## Oxygen interstitials: maximum shift of a host atom and density of states near the Fermi level

This table lists maximum shift of a host atom and density of states near the Fermi level for 14 oxygen interstitials. All values were calculated with LDA in VASP.

| crystal | crystal structure | defect | max. shift of a host atom (Å) | DOS within 0.4 eV of the Fermi level (states/eV per atom) |
|---|---|---|---|---|
| TaNbN2 | P-6m2 | O interstitial, cell of 37 atoms | 0.15 | 0.084 |
| MgB2 | P6/mmm | O interstitial, cell of 25 atoms | 0.21 | 0.186 |
| Co3NiSi8 | I4/mmm | O interstitial, cell of 25 atoms | 0.32 | 0.208 |
| PdPtSi2 | Pmn2_1 | O interstitial, cell of 33 atoms | 0.50 | 0.248 |
| Cu | fcc | O interstitial, cell of 28 atoms | 0.16 | 0.284 |
| MgAg | R-3m | O interstitial, cell of 33 atoms | 0.18 | 0.300 |
| TaNbCN | R3m | O interstitial, cell of 29 atoms | 0.32 | 0.303 |
| CuSn | NiAs type | O interstitial, cell of 33 atoms | 0.38 | 0.312 |
| TaWMoP3 | P3m1 | O interstitial, cell of 25 atoms | 0.63 | 0.396 |
| WMo3N4 | P-3m1 | O interstitial, cell of 33 atoms | 0.74 | 0.400 |
| MoN | P6_3mc | O interstitial, cell of 33 atoms | 0.42 | 0.443 |
| In3Sb | Cu3Au type | O interstitial, cell of 33 atoms | 0.08 | 0.452 |
| Hf2Cu | I4/mmm | O interstitial, cell of 28 atoms | 0.32 | 0.592 |
| SrPd5 | P6/mmm | O interstitial, cell of 37 atoms | 0.21 | 0.831 |

The density of states near the Fermi level ranges from 0.084 states/eV per atom for the O interstitial in TaNbN2 to 0.831 states/eV per atom for the O interstitial in SrPd5. In this table, maximum shift of a host atom and density of states near the Fermi level show no clear relation.